# The Debye temperature, shear modulus and Poisson's ratio of crystals of space group P-43m

The following table gathers the Debye temperature, shear modulus and Poisson's ratio of 9 crystals of space group P-43m. All values come from calculations with MACE-MPA-0+D3(BJ), carried out in MACE 0.3.16.

\begin{tabular}{lrrr}
\hline
crystal & elastic Debye temperature (K) & shear modulus (GPa) & Poisson's ratio \\
\hline
GaB3N4 & 1133 & 202 & 0.23 \\
SiGe3C4 & 687 & 117 & 0.23 \\
CaMg7Si4 & 475 & 33 & 0.25 \\
Al4AsP3 & 474 & 42 & 0.32 \\
Ti4Ni4SiGe3 & 457 & 72 & 0.29 \\
Hf4Si3GeO16 & 282 & 19 & 0.41 \\
In4SbP3 & 238 & 23 & 0.34 \\
In4Sb3P & 187 & 17 & 0.34 \\
NbAu3Se4 & 133 & 11 & 0.34 \\
\hline
\end{tabular}

The table suggests that the Poisson's ratio generally runs against the Debye temperature: crystals whose Debye temperature is higher mostly have a Poisson's ratio that is lower. The tendency does not hold for Hf4Si3GeO16 and In4Sb3P. With a higher Debye temperature (282 K against 187 K), Hf4Si3GeO16 still has a higher Poisson's ratio (0.41 against 0.34).